Electron affinity and ionisation energy across films that contain tellurium

Here we turn to 11 films that contain tellurium. Their electron affinity and ionisation energy, as calculated with PBEsol in Quantum ESPRESSO, are listed in the table that follows.

| crystal | crystal structure | film | electron affinity (eV) | ionisation energy (eV) |
|---|---|---|---|---|
| LaSbTe(100) | – | 9 Å, Te at the surface | 4.218 | 4.363 |
| Pb3TeSe2(110) | I4/mmm | 9.3 Å | 3.880 | 4.416 |
| Pb2TeS(11-20) | R-3m | 10.9 Å | 4.335 | 4.471 |
| Ge2Sb2Te5(010) | Cm | 12.0 Å | 4.191 | 4.545 |
| HgTe(100) | zinc blende | 6.9 Å | 4.153 | 4.879 |
| MgZnHg3Te5(100) | Imm2 | 9.1 Å | 4.117 | 5.094 |
| MgZnHgTe3(100) | Imm2 | 4.5 Å | 3.579 | 5.288 |
| MgZn2CdTe4(010) | Cm | 8.8 Å | 3.533 | 5.380 |
| CdHgTeSe(11-20) | P3m1 | 4.5 Å | 3.751 | 5.493 |
| ZnBeTeS(010) | Cm | 9.7 Å | 3.700 | 5.654 |
| Mg2TeS(11-20) | – | 9 Å, S at the surface | 3.376 | 6.070 |

The ionisation energy ranges from 4.363 eV for LaSbTe(100) up to 6.070 eV for Mg2TeS(11-20). On the whole, crystals with a larger electron affinity tend to have a lower ionisation energy, although the trend is not without exceptions. Ge2Sb2Te5(010) is one case that doesn't fit. Its electron affinity of 4.191 eV is larger than the 3.880 eV of Pb3TeSe2(110). Its ionisation energy of 4.545 eV is higher than the 4.416 eV of Pb3TeSe2(110). Another case of this kind is CdHgTeSe(11-20) set beside MgZnHgTe3(100): the electron affinity of CdHgTeSe(11-20) is larger (3.751 eV versus 3.579 eV), whereas its ionisation energy is higher, 5.493 eV against 5.288 eV for MgZnHgTe3(100). Among the crystals, 4 contain magnesium. Their ionisation energy averages 5.458 eV, and that of the others averages 4.832 eV.